The entries of the following table give the elastic constant C44 and formation energy of 20 crystals that contain zinc, as computed with PET-OMat-S in UPET 0.3.1.

| crystal | C44 (GPa) | formation energy (eV/atom) |
|---|---|---|
| K4ZnSeC (R3m) | 8 | −0.001 |
| Zn5Hg3Te8 (P3m1) | 16 | −0.337 |
| MgZn4Te2Se3 (R3m) | 17 | −0.698 |
| Mg5Zn3SeS7 (P3m1) | 19 | −1.158 |
| ZnInAsTe (R3m) | 20 | −0.346 |
| MgZn2Cd2S5 (R3m) | 20 | −0.846 |
| Mg2Zn3SeS4 (R3m) | 20 | −1.000 |
| Zn4TeSe2S (P3m1) | 21 | −0.639 |
| LaZn2AlAs (P4/nmm) | 28 | −0.466 |
| ZnNiSb2 (P-3m1) | 29 | −0.135 |
| Zn3Ge3B2C2 (P-6m2) | 30 | 0.677 |
| ZnNi3C (Pm-3m) | 41 | −0.086 |
| Li2ZnSi3 (P3m1) | 44 | −0.135 |
| HfZnGa (P-62m) | 69 | −0.263 |
| MgZn2Ni (P4/mmm) | 72 | −0.154 |
| ZnPt6Sn (P4/mmm) | 72 | −0.361 |
| ZnSiN2 (P3m1) | 73 | −0.522 |
| HfZnGa2N4 (I-42m) | 82 | −0.697 |
| ZnCo (CsCl type) | 124 | 0.035 |
| ZnGa6SiN8 (P-42m) | 144 | −0.548 |

Here the elastic constant C44 varies without any evident dependence on the formation energy. Taking the 3 crystals that contain carbon as one group, their mean formation energy comes to 0.197 eV/atom, against −0.486 eV/atom for all other crystals in the table. Some of these crystals exist only on paper, and calculations of this kind do not reveal whether they can be made.